The shear modulus, density and elastic constant C11 of crystals that contain magnesium, as calculated

For 10 crystals that contain magnesium, I calculated the shear modulus, density and elastic constant C11 with PET-MAD-S 1.6 in UPET, and the results are in the table below. Keep in mind that the mean atomic mass comes from the formula, not from the calculations.

| crystal | shear modulus (GPa) | density (g/cm³) | mean atomic mass (u) | C11 (GPa) |
|---|---|---|---|---|
| MgReN2 (P6_3/mmc) | 149 | 10.45 | 59.6 | 456.0 |
| Ba2MgWO6 (Fm-3m) | 83 | 7.22 | 57.9 | 214.8 |
| Mg2MoN2F (P-6m2) | 61 | 4.74 | 31.9 | 297.0 |
| MgNi (CsCl type) | 31 | 5.06 | 41.5 | 94.9 |
| MgZn3Se4 (I-42m) | 26 | 4.72 | 67.0 | 79.4 |
| MgCu2Se2 (P-4m2) | 26 | 5.25 | 61.9 | 104.2 |
| Mg4TeSeS2 (P3m1) | 18 | 2.93 | 46.0 | 74.3 |
| MgCdSe2 (P-4m2) | 17 | 4.45 | 73.7 | 75.4 |
| MgCu4S5 (I-4) | 17 | 4.00 | 43.9 | 101.5 |
| MgHgSe2 (P-6m2) | 14 | 5.86 | 95.7 | 81.5 |

Of all the crystals here, MgReN2 has the highest elastic constant C11 (456.0 GPa) and Mg4TeSeS2 the lowest (74.3 GPa). Crystals with a higher shear modulus mostly have a higher elastic constant C11 as well, though not in every case. Compare MgZn3Se4 with MgCu4S5. The shear modulus of MgZn3Se4 is higher (26 GPa against 17 GPa), and still its elastic constant C11 of 79.4 GPa is lower than that of MgCu4S5, which is 101.5 GPa. Averaged over the 5 crystals that contain selenium, the elastic constant C11 comes to 83.0 GPa. For the rest it is 232.8 GPa.